Listed are 8 films that contain tellurium together with their ionisation energy, mean nearest-neighbour distance and band gap. The values were calculated in SIESTA with PBEsol+D3.

| crystal | crystal structure | film | ionisation energy (eV) | mean nearest-neighbour distance (Å) | band gap (eV) |
|---|---|---|---|---|---|
| ZnHg2Te3(010) | Imm2 | 20.6 Å | 5.01 | 2.70 | 0.6 |
| Hg5TeSe4(100) | I-4m2 | 8.8 Å | 5.33 | 2.63 | 0.8 |
| HgTe(10-10) | wurtzite | 8.0 Å | 5.02 | 2.76 | 1.1 |
| CdTe(110) | zinc blende | 13.8 Å | 5.32 | 2.77 | 1.4 |
| HgCdTe2(100) | Pmn2_1 | 6.9 Å | 5.20 | 2.77 | 1.8 |
| ZnTe(10-10) | – | 7 Å, Te at the surface | 5.24 | 2.58 | 1.9 |
| Zn2TeSe(10-10) | – | 7 Å, Se at the surface | 5.80 | 2.46 | 2.1 |
| Zn3Te2Se(11-20) | P3m1 | 4.3 Å | 5.54 | 2.50 | 2.7 |

At the upper end of the band gap values stands Zn3Te2Se(11-20), with 2.7 eV. At the lower end stands ZnHg2Te3(010), with 0.6 eV. For most pairs of crystals in the table, the one with the larger band gap also has the higher ionisation energy.

An exception is HgCdTe2(100) compared with Hg5TeSe4(100): its band gap is larger, 1.8 eV against 0.8 eV, yet its ionisation energy, 5.20 eV, is lower than the 5.33 eV of Hg5TeSe4(100). A mean band gap of 1.1 eV is found for the 4 entries that contain mercury, compared with 2.0 eV for the rest of the table.